What follows is a table of 13 crystals that contain bromine. The band gaps in it were calculated at the PBE level with Elk 10.4.9. Before these calculations, the structures had been relaxed with a different method, r2SCAN. The mean atomic mass is listed for reference. It is fixed by the composition, not computed.

```
crystal	band gap (eV)	mean atomic mass (u)
LiBr (rock salt)	5.07	43
NaBr (rock salt)	4.21	51
CaBrCl (P2/m)	4.80	52
Li2IBr (P4/mmm)	4.46	55
KBr (rock salt)	4.43	60
Na2IBr (P4/mmm)	3.86	63
KAgBr2 (P-3m1)	2.26	77
Ag4BrCl3 (P-43m)	1.21	77
CsCaBr3 (cubic perovskite)	4.47	83
Ag2BrCl (P-4m2)	1.16	83
Ag4Br3Cl (P-43m)	1.12	88
AgBr (rock salt)	0.67	94
CsPbBrCl2 (P4/mmm)	1.76	98
```

There is a general tendency for the band gap to be smaller when the mean atomic mass is higher, but it is a tendency, not a strict rule. CsCaBr3 and Na2IBr go against the trend. The mean atomic mass is higher for CsCaBr3 (83 u versus 63 u), but the band gap of CsCaBr3 (4.47 eV) is larger than that of Na2IBr (3.86 eV). If you sort by band gap, LiBr comes out on top with 5.07 eV and AgBr at the bottom with 0.67 eV.

One thing to watch: band gaps from PBE usually fall short of measured ones.